Mean nearest-neighbour distance, net spin moment per atom and density of states near the Fermi level of sheets that contain molybdenum

Below are the mean nearest-neighbour distance, net spin moment per atom and density of states near the Fermi level of 7 sheets that contain molybdenum. Each value was computed with PBE in VASP 6.6.1.

```
crystal     mean nearest-neighbour distance (Å)  net moment per atom (μB)  DOS within 0.2 eV of the Fermi level (states/eV per atom)
VMoTe2Se2                                  2.58                       0.2                                                        0.5
ZrTaMoS6                                   2.48                       0.2                                                        0.5
CrMoGe2S6                                  2.32                       0.5                                                        0.4
ZrHfMoSe6                                  2.63                       0.2                                                        0.4
ZrTaMoTe6                                  2.80                       0.0                                                        0.6
VMo2S6                                     2.37                       0.0                                                        0.3
HfMoTe2Se2                                 2.66                       0.1                                                        0.6
```

As a rule, a higher density of states near the Fermi level goes with a larger mean nearest-neighbour distance, though not in every case. Compare ZrTaMoS6 (density of states near the Fermi level 0.5 states/eV per atom, mean nearest-neighbour distance 2.48 Å) with ZrHfMoSe6 (density of states near the Fermi level 0.4 states/eV per atom, mean nearest-neighbour distance 2.63 Å). The density of states near the Fermi level is higher for ZrTaMoS6, but the mean nearest-neighbour distance is smaller, contrary to the tendency. ZrTaMoTe6 has the largest mean nearest-neighbour distance in the table (2.80 Å). The smallest mean nearest-neighbour distance is found for CrMoGe2S6 (2.32 Å).